### Mean nearest-neighbour distance and work function across films with (010) faces

The table lists mean nearest-neighbour distance and work function for 11 films with (010) faces, calculated with PBEsol in GPAW 26.7.0.

```
crystal,crystal structure,film,mean nearest-neighbour distance (Å),work function (eV)
MgZn2CdO4(010),Amm2,11.8 Å,1.9411,5.502
Ta2S5(010),Pmmn,22.5 Å,2.2659,5.398
Pt2SiGe(010),P2_1/m,3.6 Å,2.4356,4.829
FeTe2(010),Pnnm,12.3 Å,2.4978,4.797
SiGeSn2(010),–,"8 Å, Ge at the surface",2.6101,4.397
VW(010),Cmmm,11.0 Å,2.6132,4.888
TiAl2(010),Pmmn,5.6 Å,2.7491,4.029
TaNb(010),Cmmm,7.0 Å,2.7855,4.795
Ca2GaSn(010),Amm2,6.8 Å,2.9112,3.410
Ca3Au(010),Pnma,4.9 Å,2.9575,2.564
InSn(010),–,"10 Å, In at the surface",3.1360,4.027
```

The work function and the mean nearest-neighbour distance largely run against each other: a larger work function usually comes with a smaller mean nearest-neighbour distance. The trend does not hold for VW(010) and FeTe2(010). With 4.888 eV against 4.797 eV, the work function of VW(010) is larger, while its mean nearest-neighbour distance, 2.6132 Å against 2.4978 Å, is larger.